Results for point defects in crystals that contain titanium, distance to the site's neighbours and change in volume per atom

Below are distance to the site's neighbours and change in volume per atom for 7 point defects in crystals that contain titanium. Every value comes from GFN1-xTB calculations done in tblite.

| crystal | crystal structure | defect | mean distance to neighbours (Å) | change in volume (%) |
|---|---|---|---|---|
| Ti2C | Fd-3m | 25% S | 2.3137 | 7.195 |
| HfTi4CN4 | R3m | 8.33% Se | 2.4553 | 5.622 |
| Ti4C3N | Pm-3m | S-doped, cell of 32 atoms | 2.3308 | 3.364 |
| Ti6C5N | P-3m1 | 4.17% Hf | 2.2440 | 0.875 |
| Ti8C5 | R-3m | 3.12% Zr | 2.2503 | 0.312 |
| Ti2CN | Pmmm | 8.33% Zr | 2.1474 | 0.122 |
| HfTi3CN3 | R3m | Zr-doped, cell of 32 atoms | 2.1446 | −0.141 |

At the top of the range sits Ti2C with 25% S, with a change in volume per atom of 7.195 %. Zr-doped HfTi3CN3 is at the bottom with −0.141 %. Crystals with a larger distance to the site's neighbours tend to have a larger change in volume per atom as well, though not in every case. Compared with Ti2C with 25% S, HfTi4CN4 with 8.33% Se has a larger distance to the site's neighbours, 2.4553 Å against 2.3137 Å, and nevertheless a smaller change in volume per atom, 5.622 % against 7.195 %.